Calculated gap between filled and empty levels and distance to the site's neighbours for silver-doped crystals that contain fluorine

This table holds gap between filled and empty levels and distance to the site's neighbours for 8 silver-doped crystals that contain fluorine, each obtained from PBEsol calculations run in VASP.

| crystal | crystal structure | defect | gap between filled and empty levels (eV) | mean distance to neighbours (Å) |
|---|---|---|---|---|
| MgF2 | P4_2/mnm | Ag-doped, −2.4% biaxial strain in the (001) plane, cell of 24 atoms | 0.216 | 2.1656 |
| RbCdF3 | cubic perovskite | Ag-doped, cell of 35 atoms | 0.000 | 2.2086 |
| CaZnF4 | Cmmm | Ag-doped, cell of 24 atoms | 0.000 | 2.2104 |
| CaMgF4 | P4/mmm | Ag-doped, cell of 24 atoms | 0.000 | 2.3131 |
| Na2CaOF2 | P4/mmm | Ag-doped, +1% biaxial strain in the (001) plane, cell of 24 atoms | 0.000 | 2.3348 |
| NaF | rock salt | Ag-doped, cell of 32 atoms | 3.159 | 2.4089 |
| SrF2 | fluorite | Ag-doped, cell of 24 atoms | 0.560 | 2.4229 |
| KMgF3 | cubic perovskite | Ag-doped, cell of 35 atoms | 4.335 | 2.7945 |

The gap between filled and empty levels and the distance to the site's neighbours tend to increase together across the table. The trend breaks for Ag-doped MgF2 and Ag-doped CaMgF4. Although the gap between filled and empty levels of Ag-doped MgF2 is larger, at 0.216 eV against 0.000 eV, its distance to the site's neighbours of 2.1656 Å is smaller than the 2.3131 Å of Ag-doped CaMgF4.